The table below lists the distance to the site's neighbours, maximum atomic spin moment and density of states near the Fermi level of 7 point defects in crystals that contain copper, all calculated with r2SCAN in VASP 6.6.1.

```
crystal    crystal structure                      defect  mean distance to neighbours (Å)  max. spin moment of an atom (μB)  DOS within 0.4 eV of the Fermi level (states/eV per atom)
Cu                       fcc                     12.5% V                            2.574                               2.3                                                      0.474
Cu3Sn4O12               Im-3                    12.5% Ge                            1.931                               0.2                                                      0.229
TlCu2Te2              I4/mmm  Mn-doped, cell of 25 atoms                            2.807                               4.1                                                      0.357
Cu2AgPt                 Pmm2                      25% Mn                            2.717                               4.1                                                      0.316
Al2Cu                  P-3m1  Mn-doped, cell of 27 atoms                            2.708                               3.4                                                      0.298
TiAlCu2              Heusler                       25% V                            2.601                               2.2                                                      0.439
MgCuSi                 P-62m                    16.7% Mn                            2.909                               3.5                                                      0.337
```

There is a general tendency for the maximum atomic spin moment to be larger where the distance to the site's neighbours is larger. MgCuSi with 16.7% Mn and Cu2AgPt with 25% Mn run against this tendency. Although the distance to the site's neighbours of MgCuSi with 16.7% Mn is larger, 2.909 Å as against 2.717 Å, its maximum atomic spin moment (3.5 μB) is smaller than that of Cu2AgPt with 25% Mn (4.1 μB).